Crystals of three elements and their minimum direct gaps

The table lists the minimum direct gaps of 10 crystals of three elements, calculated with LDA (VWN) in FLEUR MaX-R8.1. The calculations used structures that had previously been relaxed with PBE. Unlike the other columns, the mean atomic mass was not calculated but taken from the formula.

```
crystal   structure  minimum direct gap (eV)  mean atomic mass (u)
GaBiO3         R-3c                      2.4                 65.34
HfTi3O8        Immm                      2.0                 37.51
CaMnO2     I4_1/amd                      1.2                 31.75
Ca2MgF6       P-3m1                      6.5                 24.27
ScGaO3         Pnma                      4.0                 32.54
Mg2GeSe3      P-3m1                      1.1                 59.69
Zn3CdO4        Amm2                      0.3                 46.57
Ce2ZrO6        Immm                      2.0                 51.94
AlInO3          R3c                      2.2                 37.96
PbZrO3         Amm2                      2.8                 69.28
```

No consistent trend connects the mean atomic mass with the minimum direct gap in this table. The largest minimum direct gap in the table belongs to Ca2MgF6, at 6.5 eV, and the smallest minimum direct gap to Zn3CdO4, at 0.3 eV.